### Mean nearest-neighbour distance and band gap computed for a set of crystals that contain magnesium

The table lists mean nearest-neighbour distance and band gap for 11 crystals that contain magnesium, calculated with PBEsol in VASP. The mean atomic mass is not a result of the calculations, but follows directly from the chemical formula.

```
crystal     structure  mean nearest-neighbour distance (Å)  band gap (eV)  mean atomic mass (u)
Mg2AlGa3O8         Cm                               1.9135          2.792                    29
CaMgGe2O6         R-3                               1.9413          3.973                    31
Mg3AsN          Pm-3m                               2.2765          1.478                    32
Y2Mg3Zn5         Amm2                               2.6534          0.000                    58
Mg5Se2S3           Cm                               2.4709          2.725                    38
MgAl2S4        spinel                               2.4125          2.430                    30
Mg3ZnSi2O8      P-3m1                               1.7737          3.992                    23
Mg4P2Se        P4/mmm                               2.6228          0.000                    34
Mg3BiSb          P3m1                               2.9129          0.000                    81
CaMgH4         I4_1md                               1.9802          2.928                    11
Mg2Cd            Cmcm                               3.0261          0.000                    54
```

As a rule, though not without exceptions, the band gap is smaller for crystals whose mean nearest-neighbour distance is larger. The tendency does not hold for Mg5Se2S3 and Mg3AsN. Although the mean nearest-neighbour distance of Mg5Se2S3 is larger (2.4709 Å compared with 2.2765 Å), its band gap of 2.725 eV is larger than the 1.478 eV of Mg3AsN.